Crystals that contain magnesium: electronic permittivity, minimum direct gap and effective electron mass

Listed: electronic permittivity, minimum direct gap and effective electron mass of 7 crystals that contain magnesium. All values were calculated with PBE in the unnamed code.

```
crystal     structure  electronic relative permittivity  minimum direct gap (eV)  electron mass (mₑ)
MgCdTe2         P-4m2                               6.9                      1.4                0.12
Mg2ZnCdTe4         Pm                               6.9                      1.4                0.13
MgZn2Cd2S5        R3m                               5.6                      1.5                0.17
Mg6Te2SeS3       P31m                               4.8                      2.0                0.24
MgZn4S5           R3m                               5.5                      2.1                0.18
Mg2BrCl3        P-6m2                               2.8                      2.8                0.37
MgS              P3m1                               4.0                      3.4                0.26
```

A tendency is seen for the electronic permittivity to be lower in crystals whose minimum direct gap is larger. Against the tendency, the electronic permittivity of MgZn4S5 is higher than that of Mg6Te2SeS3 (5.5 against 4.8), although MgZn4S5 has the larger minimum direct gap (2.1 eV against 2.0 eV).